For 10 point defects in crystals that contain germanium, the distance to the site's neighbours and maximum gap near the Fermi level were computed with PBE using VASP, and the results are collected in the following table.

| crystal | crystal structure | defect | mean distance to neighbours (Å) | max. gap near the Fermi level (eV) |
|---|---|---|---|---|
| Si4Ge | Imma | In-doped, cell of 30 atoms | 2.5555 | 0.30 |
| Si5Ge2C | I-4 | As-doped, cell of 32 atoms | 2.4140 | 0.25 |
| Si2GeN4 | Cc | Se-doped, cell of 28 atoms | 2.2931 | 1.41 |
| Si4GeSnN8 | Pm | S-doped, cell of 28 atoms | 2.2082 | 1.78 |
| GeSnO4 | P2_1/c | 25% In | 2.1486 | 0.91 |
| HfGeO4 | Cmmm | Ag-doped, cell of 24 atoms | 2.1307 | 1.41 |
| Si3Ge9N16 | P1 | Sn-doped, cell of 28 atoms | 2.0155 | 2.42 |
| ZrGeO4 | Pmn2_1 | Ta-doped, cell of 24 atoms | 2.0139 | 1.51 |
| Si3Ge3N8 | P-6 | 12.5% O | 1.9580 | 2.07 |
| Si3GeO8 | P2/m | 12.5% N | 1.8336 | 1.89 |

An inverse relation between distance to the site's neighbours and maximum gap near the Fermi level is observed: a larger distance to the site's neighbours mostly goes with a smaller maximum gap near the Fermi level. A counterexample is S-doped Si4GeSnN8, whose distance to the site's neighbours (2.2082 Å) is larger than that of Ag-doped HfGeO4 (2.1307 Å) but whose maximum gap near the Fermi level (1.78 eV) is larger than the value for Ag-doped HfGeO4 (1.41 eV).